The bulk modulus and maximum zone-centre phonon frequency without LO shift shown here for 16 crystals that contain nickel were not measured but calculated, with EAM as implemented in LAMMPS.

```
crystal,bulk modulus (GPa),"max. phonon at Γ, no LO shift (cm⁻¹)"
CoNiCu2 (P4mm),137.09,301.17
FeNiPdPt (P2/m),194.79,266.99
FeNi5Pt2 (P4/mmm),202.29,284.49
Fe5Co6NiPt2 (P4mm),207.09,294.03
Ni2Pd (P-6m2),137.36,282.45
FeNi2Cu (R3m),145.86,299.36
Al5Ni (P4/mmm),80.94,291.90
Al2CoNi (Cmcm),161.84,393.53
FeCo2Ni4 (R-3m),167.23,309.87
Ni2Cu4Pt (R3m),140.40,289.97
Fe6NiCu (P4/mmm),157.74,303.46
Fe3Ni2Pt (P3m1),192.20,299.00
Fe3Ni8Pt (Pmmm),169.18,306.66
NiCu2Ag (R3m),116.97,254.58
Fe4Co2NiPt (C2/m),157.07,289.98
Fe2NiPd (Pmm2),144.40,252.96
```

Within this set of crystals, the bulk modulus and the maximum zone-centre phonon frequency without LO shift showed no clear connection.